The table listed the density, formation energy, mean nearest-neighbour distance and maximum zone-centre phonon frequency without LO shift of 11 crystals of two elements, calculated with MACE-MPA-0 in MACE.

```
crystal   structure  density (g/cm³)  formation energy (eV/atom)  mean nearest-neighbour distance (Å)  max. phonon at Γ, no LO shift (cm⁻¹)
SiO2         P6_322            2.045                      -2.978                               1.6197                               1224.99
NiRu2        P4/nmm           11.039                       0.115                               2.5908                                233.11
NiPt         P4/mmm           15.732                      -0.094                               2.6384                                214.98
TiAg3    Cu3Au type            8.613                       0.213                               2.9364                                142.16
Co3Cu          Cmmm            8.930                       0.118                               2.4890                                266.19
Fe2Ge3        P-4c2            8.052                      -0.088                               2.3171                                293.67
Ti2In      P6_3/mmc            6.295                      -0.136                               2.7763                                233.15
Co3Pd          Imm2            9.649                       0.081                               2.5167                                245.21
Mn3Co5         P3m1            8.907                       0.030                               2.4266                                201.84
Ni3Pd4         R-3m           10.445                       0.057                               2.5673                                260.97
IrMo           Pmma           16.078                      -0.335                               2.7190                                192.67
```

The crystals with the higher maximum zone-centre phonon frequency without LO shift generally had the smaller mean nearest-neighbour distance. An exception was Ti2In: its maximum zone-centre phonon frequency without LO shift of 233.15 cm⁻¹ was higher than the 201.84 cm⁻¹ of Mn3Co5, yet its mean nearest-neighbour distance, 2.7763 Å, was larger than that of Mn3Co5, 2.4266 Å. Of the crystals listed, TiAg3 had the largest mean nearest-neighbour distance, 2.9364 Å, and SiO2 had the smallest mean nearest-neighbour distance, 1.6197 Å.